**Table of volume per atom and Young's modulus for crystals that contain gallium**

For 10 crystals that contain gallium, the volume per atom and Young's modulus given here were calculated with PET-OMAD-S, using UPET.

| crystal | structure | volume per atom (Å³) | Young's modulus (GPa) |
|---|---|---|---|
| AlGa4P5 | I-4 | 20.2 | 112.2 |
| GaInAg2Te4 | Fmm2 | 31.6 | 46.9 |
| Ga3InSb4 | P-43m | 30.0 | 64.1 |
| Ga4PN3 | P-43m | 13.3 | 198.7 |
| Ga2InBi2As | Cm | 30.2 | 49.2 |
| Al3Ga2BSb6 | P3m1 | 27.0 | 73.4 |
| ZnGa2S4 | I-4 | 20.4 | 75.4 |
| Al2GaIn3N6 | Cm | 13.1 | 183.2 |
| Ga2SbP | I-42d | 23.8 | 93.2 |
| GaIn3P4 | P-43m | 24.0 | 83.2 |

Of all entries, GaInAg2Te4 has the lowest Young's modulus at 46.9 GPa, and Ga4PN3 the highest at 198.7 GPa. Crystals with a higher Young's modulus mostly have a smaller volume per atom. For Ga4PN3 (Young's modulus 198.7 GPa, volume per atom 13.3 Å³) and Al2GaIn3N6 (Young's modulus 183.2 GPa, volume per atom 13.1 Å³), the tendency fails: the higher Young's modulus belongs to Ga4PN3, yet its volume per atom is larger.